Films with (100) faces that contain nitrogen: mean nearest-neighbour distance and surface energy

Below are calculated mean nearest-neighbour distance and surface energy for 9 films with (100) faces that contain nitrogen. Method: SevenNet-l3i5, program: SevenNet 0.13.0.

```
crystal,crystal structure,film,mean nearest-neighbour distance (Å),surface energy (J/m²)
In5AsN4(100),Imm2,3.7 Å,2.134,0.6
AlIn2N3(100),Cmc2_1,10.2 Å,1.980,1.3
LaNiBN(100),P4/nmm,5.6 Å,1.868,1.3
WMoN2(100),Imm2,8.5 Å,2.123,1.6
SiGeN2O(100),P2_1,14.4 Å,1.695,1.7
MgSiN2(100),Pna2_1,8.0 Å,1.779,1.9
Sc2Al2InN5(100),C2/m,4.4 Å,1.955,2.3
Zr2Ti3N5(100),C2/m,9.0 Å,2.054,2.4
NbCr2WN2(100),P4/nmm,7.5 Å,1.994,2.5
```

Of all the crystals here, SiGeN2O(100) has the smallest mean nearest-neighbour distance, 1.695 Å, and In5AsN4(100) the largest, 2.134 Å. Within this table, knowing the mean nearest-neighbour distance doesn't help much in guessing the surface energy.